We calculated the electron affinity, surface energy and band gap of 10 films that contain oxygen with PBEsol. The runs were done in VASP 6.6.1. The table shows the results.

```
crystal	crystal structure	film	electron affinity (eV)	surface energy (J/m²)	band gap (eV)
BaO2(001)	I4/mmm	10.3 Å	2.251	0.29	2.158
Zn2GeSn2O8(100)	C2/m	15.6 Å	5.516	0.28	1.794
TaNO(100)	P2_1/c	9.8 Å	5.276	1.42	1.593
Ca2Ge3O8(110)	C2/m	15.4 Å	3.654	0.97	3.001
ZnO(110)	zinc blende	9.7 Å	4.912	1.04	1.117
AlInCdO4(11-20)	R3m	5.0 Å	4.705	1.09	0.986
K2HBrO(100)	P2_1/m	6.3 Å	1.138	0.19	3.329
NaSbO2(001)	C2/c	8.7 Å	2.918	0.45	1.735
HfTiO4(010)	Pc	9.9 Å	4.276	1.56	3.025
Zn2AgBO4(100)	I-42m	7.1 Å	5.800	1.47	0.739
```

The electron affinity is largest for Zn2AgBO4(100) (5.800 eV) and smallest for K2HBrO(100) (1.138 eV). The electron affinity and the band gap tend to move in opposite directions. A larger electron affinity mostly goes with a smaller band gap. The tendency does not hold for Zn2GeSn2O8(100) and AlInCdO4(11-20). The electron affinity of Zn2GeSn2O8(100) is larger (5.516 eV, against 4.705 eV for AlInCdO4(11-20)). Its band gap is larger (1.794 eV, against 0.986 eV). The 3 crystals that contain zinc have a mean electron affinity of 5.409 eV. The others have a mean of 3.460 eV.